Calculated values of the phonon-limited resistivity at 300 K and density for 14 crystals that contain nitrogen are summarized below. The calculations used PBEsol as implemented in the unnamed code.

| crystal | resistivity from phonons at 300 K (μΩ cm) | density (g/cm³) |
|---|---|---|
| Hf3C2N (P-3m1) | 9.78 | 13.2 |
| HfN (rock salt) | 11.18 | 14.0 |
| Hf3TiN4 (Pm-3m) | 16.70 | 12.1 |
| HfTi2CN2 (I4mm) | 18.29 | 8.4 |
| Hf3TiN4 (P-6m2) | 18.32 | 12.2 |
| HfTi3N4 (Pmmm) | 19.55 | 7.9 |
| TaWN2 (Imm2) | 20.72 | 15.8 |
| ZrTi3N4 (P4/mmm) | 20.89 | 6.0 |
| Zr3TiN4 (P4/mmm) | 21.47 | 7.0 |
| Zr2AlN (R-3m) | 27.32 | 5.8 |
| HfNb2CN2 (P-3m1) | 42.05 | 10.2 |
| Ti2CN (Pnnm) | 50.56 | 5.2 |
| Ti3InN2 (P6_3/mmc) | 63.81 | 6.4 |
| Nb2AlN (R-3m) | 77.16 | 6.8 |

- In general, the density is lower where the phonon-limited resistivity at 300 K is higher, with some exceptions.
- TaWN2 runs against this trend. Its phonon-limited resistivity at 300 K is higher than that of Hf3TiN4 (Pm-3m) (20.72 μΩ cm against 16.70 μΩ cm), yet its density is higher (15.8 g/cm³ against 12.1 g/cm³).
- The same kind of deviation appears for HfNb2CN2 relative to ZrTi3N4, since HfNb2CN2 combines a higher phonon-limited resistivity at 300 K (42.05 μΩ cm, compared with 20.89 μΩ cm) with a higher density (10.2 g/cm³, compared with 6.0 g/cm³).
- A mean phonon-limited resistivity at 300 K of 19.41 μΩ cm is found for the 7 crystals that contain hafnium, compared with 40.28 μΩ cm for the rest.